GPAW calculations with r2SCAN provided the mean nearest-neighbour distance, density and formation energy of the 15 crystals that contain germanium in the table. The mean atomic mass given in the table derives from the formula alone.

| crystal | structure | mean nearest-neighbour distance (Å) | density (g/cm³) | formation energy (eV/atom) | mean atomic mass (u) |
|---|---|---|---|---|---|
| ZnAl2GeO6 | P-6m2 | 1.85 | 4.6 | -2.14 | 28.80 |
| Si2Ge3Pb2C | Pmm2 | 2.26 | 6.3 | 0.36 | 87.56 |
| Al3Mo3SiGe2 | C2 | 2.59 | 6.8 | -0.32 | 60.24 |
| SiGe4Sn | I-4m2 | 2.48 | 5.0 | 0.05 | 72.89 |
| SrZn2Ge2 | I4/mmm | 2.72 | 6.0 | -0.41 | 72.73 |
| SiGe5 | I-4m2 | 2.43 | 4.8 | 0.01 | 65.21 |
| Cd2CuAg3Ge2Te8 | C2 | 2.66 | 5.9 | -0.21 | 111.13 |
| SiGe | P1 | 2.40 | 4.3 | 0.21 | 50.36 |
| Si5GeSn2 | P3m1 | 2.45 | 3.9 | 0.14 | 56.31 |
| In2CdGeP4 | I-42m | 2.42 | 4.6 | -0.28 | 67.32 |
| ZnPtGe2 | P-3m1 | 2.56 | 9.4 | -0.18 | 101.43 |
| Ca3LaGe8 | P-4m2 | 2.68 | 4.9 | -0.52 | 70.02 |
| Mg2GeSnP4 | I-4 | 2.41 | 3.2 | -0.41 | 45.48 |
| Rh3Ge2Se2 | R-3m | 2.49 | 8.5 | -0.25 | 87.42 |
| Zn2Ge | antifluorite | 2.58 | 6.4 | 0.08 | 67.80 |

The density is highest for ZnPtGe2, at 9.4 g/cm³, and lowest for Mg2GeSnP4, at 3.2 g/cm³. Crystals with a higher density generally have a higher mean atomic mass as well. Although Al3Mo3SiGe2 has a higher density than SiGe4Sn (6.8 g/cm³ and 5.0 g/cm³), its mean atomic mass of 60.24 u is lower than the 72.89 u of SiGe4Sn. Al3Mo3SiGe2 has the lighter atoms, yet SiGe4Sn is less dense. The reason is the larger volume per atom of SiGe4Sn, 24.191 Å³ as against 14.692 Å³.